The values in this table come from r2SCAN calculations in the unnamed code and cover the distance to the site's neighbours, maximum atomic spin moment and maximum gap near the Fermi level of 9 point defects in crystals that contain sulfur.

```
crystal,crystal structure,defect,mean distance to neighbours (Å),max. spin moment of an atom (μB),max. gap near the Fermi level (eV)
MgZnCd2S4,P3m1,"Mn-doped, cell of 32 atoms",2.459,4.247,1.9
Cu2ZnSnS4,I-4,"Co-doped, cell of 32 atoms",2.286,2.299,0.5
Bi2S3O12,C2/c,"P-doped, cell of 34 atoms",2.106,0.423,2.0
MgS,rock salt,"P-doped, cell of 54 atoms",2.621,0.355,2.8
Ga2S3,Cc,"Sb-doped, cell of 40 atoms",2.595,0.318,1.2
KAuS,Cmcm,"P-doped, cell of 24 atoms",2.294,0.297,1.4
Mg2CdSeS2,Cmc2_1,"Au-doped, cell of 36 atoms",2.575,0.252,1.9
WMoSe2S2,–,"Bi-doped, sheet, cell of 36 atoms",2.886,0.138,1.1
AlIn3S6,R3,"Pb-doped, cell of 40 atoms",2.741,0.127,0.6
```

Ranking the crystals by maximum atomic spin moment and by distance to the site's neighbours gives broadly opposite orders, with a larger maximum atomic spin moment usually meaning a smaller distance to the site's neighbours. Mn-doped MgZnCd2S4 departs from this tendency: its maximum atomic spin moment is larger than that of P-doped Bi2S3O12 (4.247 μB against 0.423 μB), yet its distance to the site's neighbours is larger (2.459 Å against 2.106 Å). Of all entries, Bi-doped WMoSe2S2 reaches the largest distance to the site's neighbours (2.886 Å), while P-doped Bi2S3O12 shows the smallest (2.106 Å).